The table lists the surface energy and mean nearest-neighbour distance of 11 films that contain tantalum, calculated with MACE-MPA-0 in MACE.

| crystal | crystal structure | film | surface energy (J/m²) | mean nearest-neighbour distance (Å) |
|---|---|---|---|---|
| TaW(010) | Cmmm | 11.6 Å | 2.8 | 2.77 |
| TaMo5(010) | Cmmm | 6.7 Å | 2.9 | 2.73 |
| TaRu(11-20) | R-3m | 8.7 Å | 2.3 | 2.63 |
| TiTaAl3Co(010) | Amm2 | 7.5 Å | 1.8 | 2.56 |
| Ta2CrSi6(001) | C222 | 19.4 Å | 1.9 | 2.53 |
| TiTa2C3(001) | Immm | 4.7 Å | 3.3 | 2.16 |
| HfTa2V2C5(010) | Imm2 | 6.6 Å | 1.9 | 2.12 |
| TaVN2(11-20) | P-6m2 | 4.3 Å | 2.0 | 1.99 |
| Li2TaSbO6(11-20) | R-3 | 5.2 Å | 0.9 | 1.93 |
| ScTaO4(100) | Cmmm | 6.7 Å | 1.3 | 1.91 |
| TaCrO4(110) | I4_1md | 4.6 Å | 1.2 | 1.89 |

For surface energy, the extremes were TiTa2C3(001) at 3.3 J/m² and Li2TaSbO6(11-20) at 0.9 J/m². On the whole, the mean nearest-neighbour distance rose with the surface energy, though not in every case. One exception was TiTa2C3(001): its surface energy was higher than that of TaRu(11-20) (3.3 J/m² against 2.3 J/m²), yet its mean nearest-neighbour distance was smaller (2.16 Å against 2.63 Å).